The table lists the refractive indices at 589 nm with excitons of 9 crystals that contain aluminium, calculated with HSE06+BSE in VASP 6.6.1. Before these calculations, the structures had been relaxed with a different method, r2SCAN. The mean atomic masses are determined by the formulas, not by the calculations.

```
crystal             mean atomic mass (u)  refractive index at 589 nm, with excitons
AlN (R3m)                          20.49                                        2.2
CaAlPO (P6_3mc)                    28.51                                        2.6
NaAlS2 (I-42d)                     28.52                                        2.2
AlAgS2 (I-42d)                     49.74                                        2.5
Sc2Al3InN6 (P-3m1)                 30.81                                        2.7
AlN (P4_2/mnm)                     20.49                                        2.2
Al2O3 (Cmc2_1)                     20.39                                        1.7
GaAlN2 (Pmn2_1)                    31.18                                        2.3
Al2O3 (R3m)                        20.39                                        1.8
```

No crystal in the table exceeds the refractive index at 589 nm with excitons of Sc2Al3InN6, which is 2.7, and none falls below that of Al2O3 (Cmc2_1), which is 1.7. There is a general tendency for the mean atomic mass to be higher where the refractive index at 589 nm with excitons is higher. CaAlPO and GaAlN2 run against this tendency. Although the refractive index at 589 nm with excitons of CaAlPO is higher, 2.6 as against 2.3, its mean atomic mass (28.51 u) is lower than that of GaAlN2 (31.18 u). The mean refractive index at 589 nm with excitons is 2.0 for the 3 crystals that contain oxygen and 2.4 for all others.